### Table of shear modulus and formation energy for crystals of space group Pnma

This log entry collects the shear modulus and formation energy of 11 crystals of space group Pnma, calculated at the PET-OMAD-S level in UPET 0.3.1.

| crystal | shear modulus (GPa) | formation energy (eV/atom) |
|---|---|---|
| BaZrSe3 | 26.0 | -1.6669 |
| TiPtSi | 89.6 | -1.0730 |
| HfPdSi | 90.0 | -1.0229 |
| Sc2PbTe4 | 21.2 | -0.9564 |
| TiB | 163.3 | -0.8883 |
| TiSi | 96.7 | -0.8558 |
| LiMgP | 39.5 | -0.7532 |
| LiMgAs | 32.9 | -0.7264 |
| Ta2P3 | 75.5 | -0.7235 |
| LiAgS | 11.9 | -0.6125 |
| PdGe | 45.7 | -0.5181 |

The highest formation energy in the table belongs to PdGe (-0.5181 eV/atom), the lowest formation energy to BaZrSe3 (-1.6669 eV/atom). Knowing the shear modulus of a crystal here says little about its formation energy. Averaged over the 3 crystals that contain lithium, the formation energy is -0.6974 eV/atom. The remaining crystals average -0.9631 eV/atom.